# Table of crystals of space group I4/mmm with mean nearest-neighbour distance, transverse speed of sound and elastic constant C11

Here are 10 crystals of space group I4/mmm with their mean nearest-neighbour distance, transverse speed of sound and elastic constant C11. These values come from PET-OMAD-S calculations run in UPET. Keep in mind that the mean atomic mass comes from the formula, not from the calculations.

| crystal | mean atomic mass (u) | mean nearest-neighbour distance (Å) | transverse speed of sound (km/s) | C11 (GPa) |
|---|---|---|---|---|
| Hf3Pt4 | 188 | 2.7291 | 1.9 | 204.7 |
| W2Ge | 147 | 2.7054 | 2.3 | 314.7 |
| BaPd2P2 | 82 | 2.5928 | 2.4 | 147.7 |
| TlCu2S2 | 79 | 2.5063 | 1.6 | 89.2 |
| TaNb2C3 | 67 | 2.2098 | 3.8 | 467.9 |
| Zr2HfC3 | 66 | 2.3153 | 4.1 | 416.6 |
| ScZn2 | 59 | 2.7012 | 2.7 | 109.0 |
| Sr2HgH6 | 42 | 2.1436 | 1.9 | 74.7 |
| Sc2AlC2 | 28 | 2.0675 | 5.3 | 240.6 |
| KLiO | 21 | 2.0877 | 2.2 | 42.6 |

The highest transverse speed of sound in the table belongs to Sc2AlC2 (5.3 km/s). The lowest belongs to TlCu2S2 (1.6 km/s). There is a general tendency for the transverse speed of sound to be higher when the elastic constant C11 is higher, but it is a tendency, not a strict rule.

For Hf3Pt4 and ScZn2, the elastic constant C11 is 204.7 GPa and 109.0 GPa, and the transverse speed of sound is 1.9 km/s and 2.7 km/s. Here the crystal with the higher elastic constant C11 has the lower transverse speed of sound, against the tendency. We see the same kind of exception with TlCu2S2 and KLiO. Although the elastic constant C11 of TlCu2S2 is higher (89.2 GPa against 42.6 GPa), its transverse speed of sound is lower: 1.6 km/s for TlCu2S2 versus 2.2 km/s for KLiO. Among the 3 crystals that contain carbon, the mean transverse speed of sound is 4.4 km/s. The remaining crystals give 2.1 km/s.